### Outward shift of the neighbours and defect formation energy of point defects in crystals that contain antimony

The outward shift of the neighbours and defect formation energy of 9 point defects in crystals that contain antimony, calculated at the PBEsol level with VASP, are listed in the table.

<table>
<tr><th>crystal</th><th>crystal structure</th><th>defect</th><th>mean outward shift of neighbours (Å)</th><th>defect formation energy (eV)</th></tr>
<tr><td>In4Sb3P</td><td>P-4m2</td><td>Sb-on-P antisite, cell of 32 atoms</td><td>0.2</td><td>0.0</td></tr>
<tr><td>GaIn2SbAs2</td><td>P3m1</td><td>Sb-on-As antisite (site 2 of 4), cell of 36 atoms</td><td>0.1</td><td>0.4</td></tr>
<tr><td>Ga3In2Sb2As3</td><td>R3m</td><td>Sb-on-In antisite (next to 1 As and 3 Sb), cell of 30 atoms</td><td>0.1</td><td>1.3</td></tr>
<tr><td>La4Sb3</td><td>I-43d</td><td>Sb vacancy, cell of 27 atoms</td><td>0.0</td><td>1.1</td></tr>
<tr><td>Ga2In3Sb2As3</td><td>R3m</td><td>As-on-In antisite (next to 1 As and 3 Sb), cell of 30 atoms</td><td>0.0</td><td>1.1</td></tr>
<tr><td>NiSbS</td><td>P2_13</td><td>S-on-Sb antisite, cell of 24 atoms</td><td>-0.2</td><td>0.6</td></tr>
<tr><td>In8Sb7P</td><td>Cm</td><td>Sb vacancy (site 5 of 7), cell of 31 atoms</td><td>-0.3</td><td>2.0</td></tr>
<tr><td>AlInSbP</td><td>Pmm2</td><td>P vacancy, cell of 31 atoms</td><td>-0.3</td><td>2.5</td></tr>
<tr><td>GaIn4SbAs4</td><td>R3m</td><td>As vacancy (site 3 of 4), cell of 29 atoms</td><td>-0.3</td><td>2.4</td></tr>
</table>

In most cases, the outward shift of the neighbours is smaller where the defect formation energy is higher. This tendency is not followed by the Sb-on-In antisite in Ga3In2Sb2As3 and the S-on-Sb antisite in NiSbS. Although the defect formation energy of the Sb-on-In antisite in Ga3In2Sb2As3 is higher (1.3 eV against 0.6 eV), its outward shift of the neighbours of 0.1 Å is larger than the -0.2 Å of the S-on-Sb antisite in NiSbS. The defect formation energies range from 0.0 eV for the Sb-on-P antisite in In4Sb3P to 2.5 eV for the P vacancy in AlInSbP. Neutral defects are considered, with energies referenced to the pure elements as the source and sink of atoms.